Summary of band gaps for crystals of space group Cm that contain phosphorus

Listed below are 9 crystals of space group Cm that contain phosphorus together with their band gaps. These values were obtained from LDA calculations in VASP. All crystal structures had been relaxed with PBEsol before the present calculations were made. The mean atomic mass is included for reference. It is determined by the formula, not by the calculations.

| crystal | mean atomic mass (u) | band gap (eV) |
|---|---|---|
| Nb3AsP2 | 69.26 | 0.00 |
| Al2In6SbAsP6 | 70.34 | 0.43 |
| Ga6Sb2As3P | 76.47 | 0.00 |
| In5BP6 | 64.23 | 0.51 |
| Al5BP6 | 27.63 | 1.11 |
| Ga5BP6 | 45.44 | 1.05 |
| Al6As5P | 47.29 | 1.34 |
| In6Sb2As3P | 99.02 | 0.00 |
| Al4SbAs2P | 51.31 | 0.81 |

Going down the group for the one changing element, the band gap decreases consistently: Al5BP6 1.11 eV, Ga5BP6 1.05 eV, In5BP6 0.51 eV. The data indicate that mean atomic mass and band gap tend to move in opposite directions. A higher mean atomic mass is mostly accompanied by a smaller band gap. The tendency is not followed by Al2In6SbAsP6 and Nb3AsP2. Here Al2In6SbAsP6 has the higher mean atomic mass, 70.34 u compared with 69.26 u, while its band gap of 0.43 eV is larger than the value of 0.00 eV for Nb3AsP2. Separating the 4 crystals that contain aluminium from the rest gives mean band gaps of 0.92 eV and 0.31 eV, respectively.